### Electron affinity, ionisation energy and minimum direct gap of films with (11-20) faces from calculation

For 10 films with (11-20) faces, the electron affinity, ionisation energy and minimum direct gap were calculated with PBE using ABINIT and are given below.

| crystal | crystal structure | film | electron affinity (eV) | ionisation energy (eV) | minimum direct gap (eV) |
|---|---|---|---|---|---|
| SnPb4S5(11-20) | R-3m | 4.2 Å | 3.12 | 4.67 | 1.6 |
| Si5Sn(11-20) | P3m1 | 4.0 Å, H-capped | 3.04 | 5.11 | 2.1 |
| Li4SeS(11-20) | R-3m | 10.4 Å | 2.15 | 5.28 | 3.1 |
| GaAlP2(11-20) | R3m | 5.8 Å | 5.03 | 5.58 | 0.6 |
| Al5Sb2P3(11-20) | R3m | 4.1 Å | 3.69 | 5.59 | 1.9 |
| Al2Ga3P5(11-20) | R3m | 3.9 Å | 3.73 | 5.78 | 2.2 |
| Zn3Se2S(11-20) | P3m1 | 6.0 Å | 3.74 | 5.81 | 2.1 |
| Zn2Cd2HgS5(11-20) | R3m | 8.1 Å | 4.45 | 5.96 | 1.5 |
| AlH3(11-20) | R-3c | 6.7 Å | 4.24 | 6.51 | 2.6 |
| Li2NbBiO6(11-20) | R-3 | 7.9 Å | 6.12 | 7.03 | 0.9 |

Among these crystals, the ionisation energy is highest for Li2NbBiO6(11-20), at 7.03 eV, and lowest for SnPb4S5(11-20), at 4.67 eV. Crystals with a larger electron affinity mostly have a higher ionisation energy as well.

GaAlP2(11-20) does not follow this tendency: its electron affinity is larger than that of Zn3Se2S(11-20) (5.03 eV compared with 3.74 eV), yet its ionisation energy is lower (5.58 eV compared with 5.81 eV). Li4SeS(11-20) and SnPb4S5(11-20) form another exception. Although SnPb4S5(11-20) has the larger electron affinity of the two, at 3.12 eV compared with 2.15 eV, its ionisation energy of 4.67 eV is lower than the 5.28 eV of Li4SeS(11-20).